# Table of net spin moments per atom for crystals of three elements

Calculations with LDA in GPAW 26.7.0 gave the net spin moments per atom of 10 crystals of three elements, which are collected in this table. The geometries used here came from an earlier relaxation with PBEsol. The mean atomic mass was obtained from the formula of each crystal, not from the calculations.

| crystal | structure | net moment per atom (μB) | mean atomic mass (u) |
|---|---|---|---|
| FeCo2Pd | P2_1/m | 1.532 | 70.03 |
| ZnCr2Se4 | spinel | 0.850 | 69.32 |
| Ta4Co7Ni | C2/m | 0.000 | 99.59 |
| MnCr3Se4 | P2/m | 1.685 | 65.85 |
| MnNiP | P-62m | 0.717 | 48.20 |
| MnPtSb | half-Heusler | 1.336 | 123.93 |
| Cr4CN3 | Cmmm | 0.693 | 32.75 |
| NiCuRh | P3m1 | 0.275 | 75.05 |
| KMnSe2 | R3m | 0.958 | 62.99 |
| Al2Co5Cu3 | Pm | 0.601 | 53.93 |

The net spin moment per atom ranged from 0.000 μB for Ta4Co7Ni to 1.685 μB for MnCr3Se4. Sorting the crystals by net spin moment per atom did not bring the mean atomic masses into any clear order. Of the crystals in the table, 3 contain nickel. Their net spin moment per atom averaged 0.331 μB, whereas the others averaged 1.094 μB.